The table lists the electron affinity, surface energy and ionisation energy of 9 films with (11-20) faces, calculated with PBE in the unnamed code.

```
crystal         crystal structure    film  electron affinity (eV)  surface energy (J/m²)  ionisation energy (eV)
PdPtF6(11-20)                 R-3  13.2 Å                     7.9                    0.4                    7.93
Al2AsP(11-20)                 R3m   4.0 Å                     3.7                    0.6                    5.83
AlAgTe2(11-20)               R-3m   8.2 Å                     3.4                    0.0                    5.54
CdPbSeS(11-20)                R3m   6.3 Å                     3.7                    0.3                    5.37
MgS2(11-20)                  R-3m  15.9 Å                     4.2                    0.6                    5.16
Ga2BiSb(11-20)                R3m   4.5 Å                     3.8                    0.3                    4.59
InCuO2(11-20)                R-3m   8.4 Å                     4.4                    0.8                    4.59
Si2GeC(11-20)                P3m1   6.9 Å                     4.3                    0.3                    4.40
Cs4PBr(11-20)                R-3m  12.5 Å                     1.8                    0.1                    1.92
```

The surface energy is highest for InCuO2(11-20), at 0.8 J/m², and lowest for AlAgTe2(11-20), at 0.0 J/m². Across the table, a higher surface energy and a larger electron affinity generally occur together. Exceptions exist. One is Al2AsP(11-20), whose surface energy of 0.6 J/m² is higher than the 0.3 J/m² of Si2GeC(11-20), while its electron affinity of 3.7 eV is smaller than the 4.3 eV of Si2GeC(11-20).